# Computed effective electron mass and density of crystals that contain tin

PBEsol calculations in GPAW 26.7.0 supplied the effective electron mass and density of the 11 crystals that contain tin in the following table. Only the mean atomic mass is not a computed value. It is given by the formula of each crystal.

| crystal | electron mass (mₑ) | density (g/cm³) | mean atomic mass (u) |
|---|---|---|---|
| SnSiO4 (P2_1/c) | 0.288 | 5.92 | 35.1 |
| Na2ZnSnO4 (C222_1) | 0.322 | 4.09 | 36.8 |
| MgSnO3 (R-3) | 0.291 | 5.60 | 38.2 |
| ZrSnO4 (Cmmm) | 0.371 | 6.10 | 45.7 |
| Sr2ZrSnO6 (P4/m) | 0.447 | 5.93 | 48.1 |
| Sr2SnO4 (I4/mmm) | 0.351 | 5.76 | 51.1 |
| RbLaSn2O6 (I-42m) | 0.324 | 6.90 | 55.8 |
| CdSnO3 (C2/m) | 0.204 | 6.80 | 55.8 |
| Sr2HfSnO6 (P4/mcc) | 0.453 | 7.05 | 56.8 |
| HfSnPb2O6 (R3m) | 0.348 | 9.58 | 80.8 |
| SnPbBi2O6 (Pmm2) | 0.568 | 8.40 | 84.0 |

- Sorting the table by mean atomic mass shows the density increasing for the most part.
- A departure from this is found for MgSnO3 and SnSiO4. Although the mean atomic mass of MgSnO3 is higher (38.2 u versus 35.1 u), its density is lower (5.60 g/cm³ versus 5.92 g/cm³).
- MgSnO3 has heavier atoms than SnSiO4, yet it is less dense. The reason is that each atom occupies more space, 11.325 Å³ as opposed to 9.857 Å³.
- Another exception is found for Sr2SnO4 and ZrSnO4. The mean atomic mass of Sr2SnO4 (51.1 u) is higher than that of ZrSnO4 (45.7 u), whereas the density of Sr2SnO4, at 5.76 g/cm³, is lower than the 6.10 g/cm³ obtained for ZrSnO4.
- Density is mean atomic mass over volume per atom, so the larger volume per atom of Sr2SnO4 (14.736 Å³ against 12.426 Å³ for ZrSnO4) accounts for its lower density, even though its atoms are heavier.
- No crystal in the table exceeds HfSnPb2O6 in density (9.58 g/cm³), and none falls below Na2ZnSnO4 (4.09 g/cm³).